### Outward shift of the neighbours and maximum shift of a host atom of point defects in crystals that contain nitrogen: calculated values

This table gathers outward shift of the neighbours and maximum shift of a host atom for 8 point defects in crystals that contain nitrogen. All of them came from SevenNet-0 calculations run in SevenNet.

```
crystal   crystal structure                                               defect  mean outward shift of neighbours (Å)  max. shift of a host atom (Å)
Hf3TiN4                Pmm2  N vacancy (next to 5 Hf and 1 Ti), cell of 31 atoms                                -0.005                            0.0
ZrHfN2                   Pm           Hf vacancy (site 1 of 3), cell of 23 atoms                                 0.126                            0.1
ZrTi3N4               Pm-3m                  Zr-on-Ti antisite, cell of 32 atoms                                 0.056                            0.1
Si3Ge3N8                 R3                  Ge-on-Si antisite, cell of 28 atoms                                 0.100                            0.1
ScTaN2             P6_3/mmc                          N vacancy, cell of 31 atoms                                 0.019                            0.1
Y2ScInN4                R3m     In-on-Y antisite (site 1 of 2), cell of 32 atoms                                 0.015                            0.0
Si3N4                P6_3/m            N vacancy (site 2 of 2), cell of 27 atoms                                -0.126                            0.2
Ge3N4                P6_3/m                         Ge vacancy, cell of 27 atoms                                -0.034                            0.1
```

Knowing the outward shift of the neighbours of a crystal here said little about its maximum shift of a host atom. No crystal in the table exceeded the outward shift of the neighbours of the Hf vacancy in ZrHfN2, which came to 0.126 Å, and none fell below the -0.126 Å of the N vacancy in Si3N4.